**Computed density, mean nearest-neighbour distance and formation energy: crystals of space group Ima2**

In this example we computed the density, mean nearest-neighbour distance and formation energy of 7 crystals of space group Ima2. Every calculation used PBEsol and was run in VASP.

| crystal | density (g/cm³) | mean nearest-neighbour distance (Å) | formation energy (eV/atom) |
|---|---|---|---|
| GaAgTe2 | 6.0 | 2.64 | −0.167 |
| GaAlN2 | 4.7 | 1.90 | −1.057 |
| ThLaZn | 9.2 | 3.00 | −0.117 |
| CoPdB | 9.7 | 2.11 | −0.090 |
| LuZnSn | 9.3 | 2.72 | −0.433 |
| CdHgS2 | 6.2 | 2.53 | −0.394 |
| ZrFePb | 10.6 | 2.62 | 0.016 |

In this set of crystals, the density told us little about the mean nearest-neighbour distance. We saw no clear pattern between them. The mean nearest-neighbour distance was largest for ThLaZn at 3.00 Å and smallest for GaAlN2 at 1.90 Å.